### Calculated work function, surface energy and mean nearest-neighbour distance of films that contain silicon

For 10 films that contain silicon, the work function, surface energy and mean nearest-neighbour distance have been calculated with PBEsol, using Quantum ESPRESSO. The results are collected in the table below.

| crystal | crystal structure | film | work function (eV) | surface energy (J/m²) | mean nearest-neighbour distance (Å) |
|---|---|---|---|---|---|
| Si3Ge5C2(11-20) | R3m | 5.4 Å | 4.73 | 0.735 | 2.105 |
| CaSi2(11-20) | CdI2 type | 7.8 Å | 3.89 | 0.870 | 2.622 |
| NiPtSi2(110) | P4mm | 9.2 Å | 4.92 | 0.932 | 2.341 |
| TiCoSi4(010) | Amm2 | 3.5 Å | 4.67 | 1.642 | 2.342 |
| TiIrSi2(010) | P2_1/m | 6.0 Å | 4.72 | 1.655 | 2.405 |
| YTaBe2Si2(11-20) | P-3m1 | 5.6 Å | 4.35 | 1.906 | 2.390 |
| TiVSi3Ge(100) | C2 | 8.2 Å | 4.34 | 2.006 | 2.477 |
| PtIrSi2(100) | Pmn2_1 | 7.1 Å | 4.96 | 2.192 | 2.341 |
| WMo2Si6(001) | C222 | 13.2 Å | 4.28 | 2.216 | 2.504 |
| W2MoSi6(001) | Fmmm | 13.6 Å | 4.40 | 2.567 | 2.538 |

On the whole, mean nearest-neighbour distance and work function move in opposite directions across the table, although individual crystals depart from this. The comparison of W2MoSi6(001) with TiVSi3Ge(100) runs against this tendency. Although the mean nearest-neighbour distance of W2MoSi6(001) is larger, at 2.538 Å compared with 2.477 Å, its work function of 4.40 eV is larger than the 4.34 eV of TiVSi3Ge(100). The values of mean nearest-neighbour distance are bounded by those of CaSi2(11-20) and Si3Ge5C2(11-20), at 2.622 Å and 2.105 Å respectively.